**Crystals of space group P2_1 and their lattice parameter b and volume per atom**

For 10 crystals of space group P2_1, the lattice parameter b and volume per atom were obtained from LDA calculations carried out with CP2K, and the results are collected in the following table.

```
crystal     b (Å)  volume per atom (Å³)
Zn2SiGeN4  5.0609                10.481
CoNiSi2    4.3769                10.499
FeNiSi2    4.3858                10.502
Co2SiGe    4.4345                10.929
AlGaInN3   5.2497                12.005
ZnTeH4N2   6.7382                12.116
SiGeN2O    4.9288                12.430
SiGe5      5.8144                19.403
Ge5Sn      6.0209                21.299
Ge5Pb      6.0528                21.807
```

- The volume per atom is largest for Ge5Pb, with 21.807 Å³, and smallest for Zn2SiGeN4, with 10.481 Å³.
- A larger lattice parameter b is usually accompanied by a larger volume per atom in this table.
- An exception is Zn2SiGeN4 compared with FeNiSi2. Its lattice parameter b is larger: 5.0609 Å versus 4.3858 Å. Its volume per atom is smaller: 10.481 Å³ versus 10.502 Å³.
- For the 6 crystals that contain germanium, the volume per atom averages 16.058 Å³. The other crystals have a mean value of 11.280 Å³.